Below are 11 point defects in crystals that contain oxygen with their maximum shift of a host atom, defect formation energy and outward shift of the neighbours, each calculated in UPET using PET-OMAD-S+D3(BJ).

```
crystal     crystal structure                                             defect  max. shift of a host atom (Å)  defect formation energy (eV)  mean outward shift of neighbours (Å)
CaH2CClO3                C2/m                       Ca vacancy, cell of 31 atoms                           0.95                          8.34                                   0.0
PbTiO3                   P4mm                       Pb vacancy, cell of 29 atoms                           0.53                          4.72                                   0.2
Ba3In2SeO5             P4/mmm        Ba vacancy (12-fold site), cell of 32 atoms                           0.36                          7.79                                   0.2
SiO2                       P1          O vacancy (site 1 of 8), cell of 23 atoms                           0.34                          1.35                                  -0.2
Cu7AgO4                  P2/m         Cu vacancy (site 4 of 4), cell of 23 atoms                           0.30                          0.57                                  -0.3
Au2O3                    Fdd2          O vacancy (2-fold site), cell of 29 atoms                           0.20                          0.99                                  -0.2
ZrTi2Pb3O9                 Pm  Zr-on-Ti antisite (5-fold site), cell of 30 atoms                           0.14                         -0.59                                   0.1
GeSnO4                   Cmmm                Ge-on-Sn antisite, cell of 24 atoms                           0.13                          0.13                                  -0.1
HfTiO4                P-42_1m                Hf-on-Ti antisite, cell of 24 atoms                           0.11                         -1.24                                   0.1
AlGa2InO6                  R3                Ga-on-Al antisite, cell of 40 atoms                           0.06                          2.86                                   0.1
ZrHf2TiO8                Pmm2  Zr-on-Hf antisite (site 1 of 2), cell of 24 atoms                           0.03                          0.30                                   0.0
```

Of all entries, the Ca vacancy in CaH2CClO3 has the largest maximum shift of a host atom, 0.95 Å, and the Zr-on-Hf antisite in ZrHf2TiO8 the smallest, 0.03 Å. A larger maximum shift of a host atom mostly goes with a higher defect formation energy.

Not every pair follows the rule. The maximum shift of a host atom of the Cu vacancy in Cu7AgO4 is larger than that of the Ga-on-Al antisite in AlGa2InO6, 0.30 Å against 0.06 Å, yet its defect formation energy, 0.57 eV, is lower than that of the Ga-on-Al antisite in AlGa2InO6, 2.86 eV. The Zr-on-Ti antisite in ZrTi2Pb3O9 and the Zr-on-Hf antisite in ZrHf2TiO8 likewise go against the tendency. The maximum shift of a host atom of the Zr-on-Ti antisite in ZrTi2Pb3O9 is larger (0.14 Å against 0.03 Å), while its defect formation energy is lower (-0.59 eV against 0.30 eV for the Zr-on-Hf antisite in ZrHf2TiO8).

The energies describe neutral defects, with atoms exchanged against the pure elements.